Electron affinity and band gap of films with (010) faces that contain oxygen

Let us work through a set of 10 films with (010) faces that contain oxygen. Their electron affinity and band gap were calculated with CP2K at the LDA level and are listed below. All crystal structures were first relaxed with PBEsol, and the calculations were then done on those structures.

```
crystal         crystal structure    film  electron affinity (eV)  band gap (eV)
NaSc2AgO4(010)               C2/m   8.0 Å                    2.56            2.6
TiO2(010)                  P2_1/c   9.7 Å                    2.47            2.0
V2O5(010)                    Pmmn  11.5 Å                    5.83            1.0
TiSiN2O(010)                   Cc   5.8 Å                    3.62            1.9
ZrO2(010)                  P2_1/c   5.2 Å                    1.85            2.3
Cd2SnO4(010)                 Pbam   5.0 Å                    5.20            0.8
ScAlCu2O4(010)               C2/m   4.5 Å                    2.93            1.8
La2ScInO6(010)             P2_1/c   5.7 Å                    2.37            2.9
TiGeO4(010)                  Cmmm  12.9 Å                    6.89            1.2
Mg4ZnO5(010)                 Immm   8.4 Å                    2.52            2.7
```

As a rule, a larger band gap tends to come with a smaller electron affinity in this table, though not in every case. A departure from this is found for NaSc2AgO4(010) and TiO2(010). Although the band gap of NaSc2AgO4(010) is larger (2.6 eV versus 2.0 eV), its electron affinity is larger (2.56 eV versus 2.47 eV). The band gap ranges from 0.8 eV for Cd2SnO4(010) up to 2.9 eV for La2ScInO6(010).